Results for crystals that contain phosphorus: band gaps

The table lists the band gaps of 8 crystals that contain phosphorus, calculated with WC in Elk 10.4.9. The crystal structures were relaxed beforehand with a different method, PBEsol. Unlike the other columns, the mean atomic mass is fixed by the formula alone.

| crystal | mean atomic mass (u) | band gap (eV) |
|---|---|---|
| NbP (I4_1md) | 62 | 0.000 |
| TaGaP (P-62m) | 94 | 0.000 |
| AlIn2SbP2 (Imm2) | 73 | 0.266 |
| Na3P (P6_3/mmc) | 25 | 0.441 |
| AlIn2P3 (P3m1) | 58 | 1.127 |
| BP (zinc blende) | 21 | 1.146 |
| AlInP2 (P3m1) | 51 | 1.367 |
| GaP (zinc blende) | 50 | 1.453 |

Most crystals with a higher mean atomic mass show a smaller band gap. One exception is AlInP2 against Na3P: AlInP2 has the higher mean atomic mass (51 u against 25 u), yet its band gap is larger (1.367 eV against 0.441 eV). GaP also runs against the tendency. Its mean atomic mass is higher than that of BP (50 u against 21 u), yet its band gap is larger than that of BP (1.453 eV against 1.146 eV).

Band gaps calculated with WC are usually smaller than measured ones.